## Minimum direct gap and layer spacing in sheets that contain sulfur from calculations

This table lists the minimum direct gap and layer spacing of 13 sheets that contain sulfur. The values were calculated with PBE+D3(BJ) in VASP 6.6.1.

```
crystal                           form  minimum direct gap (eV)  layer spacing (Å)
YInSe2S                       3 layers                    0.613             9.2476
SbAsTe2S                      2 layers                    0.699             9.5264
WMoTe3S                       3 layers                    0.535             6.7662
ZrSeS             parallel, Se over Zr                    1.146             6.0660
W3MoTeS7                      2 layers                    1.231             6.2638
MoSeS           turned 180°, Se over S                    1.019             6.7926
MoS2               parallel, S over Mo                    1.704             6.0264
WSeS      turned 180°, S over a hollow                    1.192             6.3213
Mo3Te2S4                      2 layers                    0.671             6.3816
As2Se2S                       2 layers                    0.927             6.6063
HfS2                          5 layers                    1.850             5.7540
PtSeS              parallel, S over Se                    1.015             6.0729
Sb4SeS5                       3 layers                    0.192             9.1887
```

Among these crystals, the layer spacing is largest for SbAsTe2S, with 9.5264 Å. It is smallest for HfS2, with 5.7540 Å. Crystals with a larger layer spacing tend to have a smaller minimum direct gap. This is a general trend and not a strict rule. Comparing SbAsTe2S and WMoTe3S shows an exception. The layer spacing is larger for SbAsTe2S (9.5264 Å) than for WMoTe3S (6.7662 Å). The minimum direct gap, however, is larger for SbAsTe2S (0.699 eV) than for WMoTe3S (0.535 eV).